Comparing crystals of space group R3m that contain sulfur by band gaps

Below are 15 crystals of space group R3m that contain sulfur with their band gaps, as calculated in FLEUR MaX-R8.1 with PBEsol. The crystal structures had been relaxed with PBE before these calculations. The mean atomic mass column is taken from the formula rather than from the calculations.

```
crystal   band gap (eV)  mean atomic mass (u)
InCuSeS             0.0                 72.35
Hg5Se2S3            0.0                125.71
CdHgSeS             0.0                106.01
Cd2TeS              0.0                 96.12
SnPbTeS             0.2                121.39
ZnHgS2              0.2                 82.52
Cd5Se2S3            0.5                 81.62
CuSbSO              0.6                 58.34
MgHgS2              0.6                 72.25
MgPbSeS             0.7                 85.63
ZnCdSeS             0.9                 72.21
CdZnS2              1.1                 60.48
CdPbS2              1.3                 95.93
MgCdS2              1.7                 50.21
ZnS                 1.9                 48.72
```

The mean band gap is 0.2 eV for the 4 crystals that contain mercury and 0.8 eV for all other crystals in the table. On the whole, the band gap and the mean atomic mass move in opposite directions: a larger band gap tends to come with a lower mean atomic mass. The trend breaks for CdPbS2 and CuSbSO. CdPbS2 has a band gap of 1.3 eV and CuSbSO one of 0.6 eV, yet the mean atomic mass is 95.93 u for CdPbS2 and 58.34 u for CuSbSO, so higher for CdPbS2.